This table gives formation energy, volume per atom and density for 10 crystals of space group Pm. The values are not measured. They were calculated with PBEsol, using VASP. Unlike the other columns, the mean atomic mass is fixed by the formula and needs no calculation.

| crystal | formation energy (eV/atom) | volume per atom (Å³) | mean atomic mass (u) | density (g/cm³) |
|---|---|---|---|---|
| Mg4Se3S | −1.27 | 25.18 | 46 | 3.02 |
| TaNbP2O8 | −2.08 | 12.98 | 39 | 4.94 |
| AlGa3BiAs3 | −0.18 | 24.86 | 84 | 5.59 |
| CdCo3O4 | −0.69 | 11.96 | 44 | 6.13 |
| Ga5In3C6 | 0.76 | 14.30 | 55 | 6.35 |
| WMoSbAsP2 | −0.21 | 16.72 | 90 | 8.91 |
| Ni3PdRu4Si4 | −0.50 | 12.23 | 67 | 9.04 |
| Ni3Pd3Si2Ge | −0.60 | 12.73 | 69 | 9.05 |
| ZrTaW2Si4 | −0.35 | 15.05 | 94 | 10.37 |
| HfRuN | −0.68 | 12.99 | 98 | 12.51 |

When the crystals are compared by density, those with a higher density mostly also have a higher mean atomic mass. The tendency does not hold for Ga5In3C6 and AlGa3BiAs3. For Ga5In3C6, the density is 6.35 g/cm³ and the mean atomic mass is 55 u. For AlGa3BiAs3, they are 5.59 g/cm³ and 84 u. So Ga5In3C6 has the higher density but the lower mean atomic mass. At first it may seem odd that AlGa3BiAs3 has the heavier atoms but the lower density. Density, however, is the mean atomic mass divided by the volume per atom. The volume per atom of AlGa3BiAs3 is 24.86 Å³, against 14.30 Å³ for Ga5In3C6, and this difference in volume is large enough to decide the comparison. A further exception is Ni3Pd3Si2Ge compared with WMoSbAsP2. The density of Ni3Pd3Si2Ge is higher (9.05 g/cm³ versus 8.91 g/cm³), while its mean atomic mass is lower (69 u versus 90 u). The highest density in the table belongs to HfRuN (12.51 g/cm³), and the lowest to Mg4Se3S (3.02 g/cm³). For the 3 crystals that contain silicon, the mean density is 9.49 g/cm³, compared with 6.78 g/cm³ for the others. Some of these crystals exist only on paper. Calculations like these do not show which of them can be made.